### Calculated maximum shift of a host atom and outward shift of the neighbours of point defects in crystals that contain zirconium

We calculated the maximum shift of a host atom and outward shift of the neighbours of 10 point defects in crystals that contain zirconium with PET-OMat-S in UPET and list the results below.

```
crystal     crystal structure                                                       defect  max. shift of a host atom (Å)  mean outward shift of neighbours (Å)
Zr3Hf                   P-6m2                 Zr vacancy (next to 12 Zr), cell of 35 atoms                          0.050                                  0.01
ZrTiSnSe6                   –  Se vacancy (next to 1 Sn and 2 Zr), sheet, cell of 26 atoms                          0.563                                  0.36
ZrHfTi2Si8               C222   Si vacancy (next to 2 Hf, 9 Si and 3 Ti), cell of 35 atoms                          0.191                                 −0.02
ZrHfTi2N4                Pmm2                                 Zr vacancy, cell of 31 atoms                          0.082                                  0.07
Zr2Ta5C7                 C2/m                    C vacancy (site 1 of 4), cell of 27 atoms                          0.123                                  0.08
Zr3NbC4                  R-3m          C vacancy (next to 3 Nb and 3 Zr), cell of 31 atoms                          0.092                                  0.07
Zr3Sn                   Fm-3m           Sn-on-Zr antisite (next to 8 Zr), cell of 32 atoms                          0.131                                 −0.05
ZrHf2TeSe5                  –     Te-on-Se antisite (site 3 of 5), sheet, cell of 27 atoms                          0.051                                  0.03
ScZr                     P3m1            Zr-on-Sc antisite (site 3 of 5), cell of 40 atoms                          0.026                                 −0.01
Zr2Ti3N5                 R-3m                   Ti vacancy (site 1 of 2), cell of 39 atoms                          0.099                                  0.09
```

The outward shift of the neighbours and the maximum shift of a host atom show no clear relation in this table. At the top of the maximum shift of a host atom scale stands the Se vacancy in ZrTiSnSe6 with 0.563 Å, at the bottom the Zr-on-Sc antisite in ScZr with 0.026 Å. Crystals that contain titanium, 4 in number, average 0.234 Å in maximum shift of a host atom, while the remainder average 0.079 Å.